## Crystals of space group C2/m: minimum optical phonon frequency, transverse speed of sound and longitudinal speed of sound

For 9 crystals of space group C2/m, the minimum optical phonon frequency, transverse speed of sound and longitudinal speed of sound were calculated in VASP at the PBEsol level and are listed in the table.

```
crystal     min. optical phonon at Γ (cm⁻¹)  transverse speed of sound (km/s)  longitudinal speed of sound (km/s)
Li3AlGa2O6                              154                             4.401                               7.493
AlNi                                    151                             3.613                               6.707
Sc3AlN4                                 199                             6.046                               9.985
In2Cd                                    30                             0.724                               2.493
Si2GePbO8                               103                             4.293                               7.696
Li2LuBiS4                                59                             2.341                               4.042
Al2O3                                   186                             5.347                               9.591
Li3Al2GaO6                              185                             4.945                               8.274
Zr4CN3                                  166                             4.841                               8.219
```

There is a general tendency for the minimum optical phonon frequency to be higher in crystals where the transverse speed of sound is higher. Compare Si2GePbO8 and AlNi: the transverse speed of sound of Si2GePbO8 is higher (4.293 km/s against 3.613 km/s), while its minimum optical phonon frequency of 103 cm⁻¹ is lower than the 151 cm⁻¹ of AlNi. Crystals that contain aluminium (5 of them) average 175 cm⁻¹ in minimum optical phonon frequency, compared with 90 cm⁻¹ for the remaining entries. Sc3AlN4 has the highest minimum optical phonon frequency, at 199 cm⁻¹. In2Cd has the lowest, at 30 cm⁻¹.